## Electron affinity and minimum direct gap of films with (110) faces

For 6 films with (110) faces, the electron affinity and minimum direct gap were calculated with RPBE using PySCF, and the results are given below. The geometries are those obtained from an earlier relaxation with PBEsol.

| crystal | crystal structure | film | electron affinity (eV) | minimum direct gap (eV) |
|---|---|---|---|---|
| LiI(110) | rock salt | 10.5 Å | 2.04 | 3.64 |
| ZnSe(110) | – | 8 Å, Se at the surface | 3.38 | 2.16 |
| LiAgCl2(110) | P4/mmm | 10.7 Å | 3.44 | 2.86 |
| CdSe(110) | zinc blende | 12.9 Å | 4.18 | 1.37 |
| AlSb(110) | zinc blende | 13.1 Å | 4.18 | 1.34 |
| Cs3I2Br(110) | P4/mmm | 12.5 Å | 1.18 | 3.79 |

A tendency is seen for the minimum direct gap to be smaller where the electron affinity is larger. An exception to this tendency is LiAgCl2(110): its electron affinity is larger than that of ZnSe(110) (3.44 eV against 3.38 eV), yet its minimum direct gap is larger (2.86 eV against 2.16 eV). Of all entries, Cs3I2Br(110) has the largest minimum direct gap, at 3.79 eV, and AlSb(110) the smallest, at 1.34 eV.